For 11 crystals of space group P2_1, the lattice parameter c and density of states near the Fermi level given in the table were obtained from r2SCAN calculations performed with VASP 6.6.1. The mean atomic mass requires no calculation, as it is fixed by the chemical formula.

| crystal | c (Å) | DOS within 0.2 eV of the Fermi level (states/eV per atom) | mean atomic mass (u) |
|---|---|---|---|
| Pd2SiGe | 5.50 | 0.27 | 78.4 |
| InNi2Sb | 5.24 | 0.41 | 88.5 |
| GaRu2Bi | 5.11 | 0.62 | 120.2 |
| IrMoGe2 | 5.09 | 0.60 | 108.4 |
| MgAlPt2 | 4.99 | 0.39 | 110.4 |
| PdRuSiGe | 4.89 | 0.13 | 77.1 |
| CoPtSi2 | 4.77 | 0.37 | 77.5 |
| NiRuSiGe | 4.71 | 0.20 | 65.1 |
| CoPdSi2 | 4.61 | 0.40 | 55.4 |
| Al2CoNi | 4.57 | 0.73 | 42.9 |
| CoNiSi2 | 4.42 | 0.39 | 43.4 |

The density of states near the Fermi level ranges from 0.13 states/eV per atom for PdRuSiGe to 0.73 states/eV per atom for Al2CoNi. Within this table, the density of states near the Fermi level and the mean atomic mass show no clear relation to each other.